**Minimum direct gaps across crystals that contain tungsten**

Table of minimum direct gaps for 9 crystals that contain tungsten. The calculations were done in ABINIT with PBE. The structures used here were relaxed with PBE+D3(BJ) first. Mean atomic mass is worked out from the formula, not computed in the runs.

\begin{tabular}{lrrr}
\hline
crystal & structure & minimum direct gap (eV) & mean atomic mass (u) \\
\hline
W3MoS8 & P-6m2 & 1.5 & 75.3 \\
WMoTe2Se2 & P3m1 & 1.2 & 115.5 \\
WMoSeS3 & P3m1 & 1.6 & 75.8 \\
W2Se3S & P3m1 & 1.3 & 106.1 \\
WTeSe & P-6m2 & 0.7 & 130.1 \\
WMoSe2S2 & P-3m1 & 1.4 & 83.6 \\
W4SeS7 & P3m1 & 1.4 & 86.6 \\
W2TeSe3 & P3m1 & 1.2 & 122.0 \\
WMoS4 & Pm & 1.6 & 68.0 \\
\hline
\end{tabular}

In most cases the crystal with the larger minimum direct gap has the lower mean atomic mass. WMoSeS3 and W3MoS8 don't fit this. The minimum direct gap of WMoSeS3 is larger (1.6 eV vs. 1.5 eV), but its mean atomic mass of 75.8 u is higher than the 75.3 u of W3MoS8. On average, the minimum direct gap is 1.5 eV for the 6 crystals that contain sulfur and 1.0 eV for the others.